For 8 crystals of two elements, we collect here the densities of states near the Fermi level as obtained from LDA calculations carried out in FLEUR MaX-R8.1. Structural relaxation had been carried out beforehand with PBEsol, and these structures were used without change. Unlike the other columns, the mean atomic mass is fixed by the formula and needs no calculation.

```
crystal             mean atomic mass (u)  DOS within 0.2 eV of the Fermi level (states/eV per atom)
YNi (Pnma)                            74                                                        0.7
WMo4 (R-3m)                          114                                                        0.8
InAg3 (Cmmm)                         110                                                        0.3
YCu (Pnma)                            76                                                        0.7
Ni2B (I4/mcm)                         43                                                        0.6
Ta2C (CdI2 type)                     125                                                        0.2
MgAg3 (Cu3Au type)                    87                                                        0.3
Ta3Nb (P2/m)                         159                                                        1.3
```

Within this table, the mean atomic mass and the density of states near the Fermi level show no clear relation to each other.